So what's in the table: 15 crystals of space group Pmm2 that contain platinum, with longitudinal speed of sound, minimum optical phonon frequency, Debye temperature and bulk modulus for each, worked out using MACE-MPA-0 in MACE.

| crystal | longitudinal speed of sound (km/s) | min. optical phonon at Γ (cm⁻¹) | elastic Debye temperature (K) | bulk modulus (GPa) |
|---|---|---|---|---|
| Zn5Pt3 | 3.77 | 59.92 | 233.2 | 132.96 |
| TaPt2Mo | 4.68 | 56.77 | 313.1 | 254.33 |
| AlPt2Mo | 5.00 | 56.38 | 326.5 | 246.24 |
| Al4Ni2PtIr | 5.22 | 59.31 | 330.6 | 193.82 |
| NbPt2Mo | 5.00 | 80.13 | 335.2 | 252.20 |
| FeCo2Pt | 4.83 | 82.96 | 339.8 | 192.25 |
| MnCoPdPt | 4.82 | 97.32 | 349.0 | 178.19 |
| Fe2Ni2PdPt3 | 4.92 | 88.88 | 353.4 | 215.14 |
| FeNiPdPt | 5.00 | 73.00 | 361.3 | 200.17 |
| PtIrW2 | 5.23 | 86.36 | 375.1 | 348.53 |
| PtIrWMo | 5.37 | 89.00 | 387.3 | 325.64 |
| Fe2Ni6Pd3Pt | 5.28 | 78.00 | 389.3 | 190.63 |
| Co2Ni6Pd3Pt | 5.30 | 77.51 | 393.1 | 195.63 |
| FeNi6Pt | 5.43 | 110.20 | 405.4 | 206.16 |
| Fe2CoNi4Pt | 5.69 | 115.40 | 447.9 | 207.40 |

Of all the crystals listed, Fe2CoNi4Pt comes out with the highest minimum optical phonon frequency, 115.40 cm⁻¹, while AlPt2Mo has the lowest, 56.38 cm⁻¹. There's a general trend here: the higher the minimum optical phonon frequency, the higher the Debye temperature, more or less. One exception is MnCoPdPt against Co2Ni6Pd3Pt: MnCoPdPt has the higher minimum optical phonon frequency (97.32 cm⁻¹ versus 77.51 cm⁻¹), but its Debye temperature is lower, 349.0 K versus 393.1 K.